### Table of density and elastic constant C11 for crystals that contain copper

Density and elastic constant C11, calculated with EAM in LAMMPS 22 Jul 2025, for 8 crystals that contain copper. Values are below. Mean atomic mass here is a formula value, not an output of the runs.

| crystal | density (g/cm³) | mean atomic mass (u) | C11 (GPa) |
|---|---|---|---|
| Cu3AgPt2 (P3m1) | 14.17 | 115 | 241 |
| AlCu2Pt (I-4m2) | 11.02 | 87 | 161 |
| CoCu2Ag (I4/mmm) | 9.18 | 73 | 138 |
| Al2CuAg2 (R3m) | 6.93 | 67 | 163 |
| AlCuAg (P3m1) | 7.15 | 66 | 181 |
| CoCu (P-3m1) | 8.83 | 61 | 233 |
| Fe5Cu3 (I4/mmm) | 8.15 | 59 | 205 |
| Al5Cu (R-3c) | 3.43 | 33 | 150 |

The density of Cu3AgPt2 is the highest here, 14.17 g/cm³. That of Al5Cu is the lowest, 3.43 g/cm³. Density and mean atomic mass tend to rise together here. There are exceptions.

Compare CoCu and Al2CuAg2. CoCu has the higher density, 8.83 g/cm³ against 6.93 g/cm³. But its mean atomic mass is lower, 61 u against 67 u. The atoms of Al2CuAg2 are heavier than those of CoCu, yet Al2CuAg2 is less dense. They take up more room: 16.0 Å³ per atom against 11.5 Å³. Density is mean atomic mass over volume per atom, so this explains it. Mean density for the 4 crystals that contain aluminium: 7.13 g/cm³. For the rest: 10.08 g/cm³.